# Calculated transverse speed of sound, lattice parameter c and longitudinal speed of sound for crystals with the rutile structure

Using the unnamed code at the PBE level, we computed the transverse speed of sound, lattice parameter c and longitudinal speed of sound of 10 crystals with the rutile structure. The table collects these results.

```
crystal  transverse speed of sound (km/s)  c (Å)  longitudinal speed of sound (km/s)
SiO2                                  6.9  2.690                               11.37
TiO2                                  5.1  2.964                                9.23
VO2                                   5.0  2.838                                9.10
NbO2                                  4.1  2.917                                7.98
GeO2                                  4.6  2.905                                7.86
SnO2                                  3.6  3.238                                6.55
HfO2                                  3.3  3.238                                6.14
NiF2                                  3.0  3.095                                5.90
FeF2                                  2.8  3.355                                5.76
MnF2                                  2.7  3.320                                5.61
```

- The lattice parameter c is largest for FeF2, at 3.355 Å, and smallest for SiO2, at 2.690 Å.
- Compare the lattice parameter c with the transverse speed of sound: where the first is larger, the second is usually lower.
- TiO2 and GeO2 go against this. The lattice parameter c is larger for TiO2 (2.964 Å) than for GeO2 (2.905 Å), whereas the transverse speed of sound of TiO2, 5.1 km/s, is higher than that of GeO2, 4.6 km/s.
- The series SiO2 2.690 Å, GeO2 2.905 Å, SnO2 3.238 Å changes only one element, taken from successive rows of the same group, and the lattice parameter c grows every time.